Below are the change in volume per atom and distance to the site's neighbours for 7 point defects in crystals that contain gallium. All values were calculated with PET-MAD-S 1.6 using UPET.

```
crystal	crystal structure	defect	change in volume (%)	mean distance to neighbours (Å)
Ga3In2P5	Imm2	As-doped, cell of 30 atoms	0.836	2.46
AlGa7As5P3	Pm	7.14% Si	-0.406	2.40
GaAlP2	Pm	12.5% Zn	-0.070	2.35
AlGa2N3	P3m1	8.33% O	0.106	2.01
Al2Ga4PN5	P3m1	5% O	0.133	2.00
Al5Ga3N8	Cm	6.25% C	1.130	1.93
GaAlN2	Pmn2_1	Si-doped, cell of 32 atoms	-1.416	1.78
```

At the top of the range of distance to the site's neighbours is As-doped Ga3In2P5 with 2.46 Å. At the bottom is Si-doped GaAlN2 with 1.78 Å. In this table, no clear link between the distance to the site's neighbours and the change in volume per atom can be seen. Grouping the crystals helps here: the 4 that contain nitrogen have a mean distance to the site's neighbours of 1.93 Å, the rest a mean of 2.40 Å.